### Table of crystals that contain silver with volume per atom and net spin moment per atom

The following table holds calculated volume per atom and net spin moment per atom for 11 crystals that contain silver. VASP was used with PBE for all of them.

| crystal | structure | volume per atom (Å³) | net moment per atom (μB) |
|---|---|---|---|
| FeAg | P4/mmm | 15.04 | 1.427 |
| NbMn3Ag2C | Fd-3m | 14.52 | 1.184 |
| CrAgO2 | R-3m | 12.30 | 0.750 |
| Li3Mn14Ag | Cm | 12.72 | 0.447 |
| V5Ag3P6 | I-43m | 18.58 | 0.436 |
| Cd9Co2Ag2 | Fmm2 | 19.50 | 0.247 |
| Ca2Ni4Ag3 | Cmcm | 17.85 | 0.079 |
| NiAgSb | Pna2_1 | 18.36 | 0.000 |
| Ni2AgSn2 | I4_1/amd | 18.64 | 0.000 |
| V2AgPd2 | Cmcm | 15.23 | 0.000 |
| V2AgPd2Sb4 | I4/mmm | 21.62 | 0.000 |

Take the 3 crystals that contain nickel. Their net spin moments per atom average 0.026 μB. The remaining crystals average 0.561 μB. Compare the net spin moment per atom with the volume per atom. Where the net spin moment per atom is larger, the volume per atom tends to be smaller. Not every pair follows the trend. For Cd9Co2Ag2, the net spin moment per atom is 0.247 μB and the volume per atom is 19.50 Å³. For V2AgPd2, they are 0.000 μB and 15.23 Å³. So Cd9Co2Ag2 has the larger net spin moment per atom but the larger volume per atom. FeAg and CrAgO2 also depart from the tendency: FeAg has the larger net spin moment per atom (1.427 μB against 0.750 μB), yet its volume per atom is larger (15.04 Å³ against 12.30 Å³).